Density of states near the Fermi level and Fermi velocity of crystals that contain copper

This table holds the density of states near the Fermi level and Fermi velocity of 13 crystals that contain copper. The numbers come from PBEsol calculations run in FLEUR. The structures used here come from an earlier relaxation with PBE, which is another method. The mean atomic mass is taken from the formula. It is not a result of the calculations.

\begin{tabular}{lrrr}
\hline
crystal & DOS within 0.2 eV of the Fermi level (states/eV per atom) & mean atomic mass (u) & mean Fermi velocity (×10⁵ m/s) \\
\hline
LiCu3 (I4/mmm) & 0.31 & 49.4 & 8.734 \\
LaCu2 (P6/mmm) & 0.64 & 88.7 & 5.221 \\
La2MgCu (P4/mmm) & 1.16 & 91.4 & 2.910 \\
Cu3Mo (P-6m2) & 0.66 & 71.6 & 5.045 \\
In2CuSn (P3m1) & 0.46 & 103.0 & 9.496 \\
GaNiCuPt (F-43m) & 0.55 & 96.8 & 5.292 \\
ZrCdCu2 (Heusler) & 0.37 & 82.7 & 5.404 \\
CuAu2 (P-3m1) & 0.29 & 152.5 & 11.172 \\
Hf2Cu (I4/mmm) & 0.50 & 140.2 & 3.793 \\
ZnCu2 (I4/mmm) & 0.31 & 64.2 & 10.079 \\
TiNiCu (I4mm) & 0.49 & 56.7 & 3.487 \\
CuRu (CsCl type) & 1.27 & 82.3 & 3.747 \\
Cu2AsF (P-4m2) & 0.28 & 55.3 & 5.871 \\
\hline
\end{tabular}

- La2MgCu has the lowest Fermi velocity of all entries. CuAu2 has the highest Fermi velocity.
- Compare the Fermi velocity and density of states near the Fermi level columns. Mostly, where the Fermi velocity is higher, the density of states near the Fermi level is lower.
- Take LaCu2 and TiNiCu. The Fermi velocity of LaCu2 is higher (5.221 ×10⁵ m/s vs. 3.487 ×10⁵ m/s), but its density of states near the Fermi level is higher (0.64 states/eV per atom vs. 0.49 states/eV per atom). This goes against the trend.
- Compare Hf2Cu and CuRu. The Fermi velocity is nearly equal (3.793 ×10⁵ m/s and 3.747 ×10⁵ m/s). The density of states near the Fermi level, however, is 0.50 states/eV per atom and 1.27 states/eV per atom.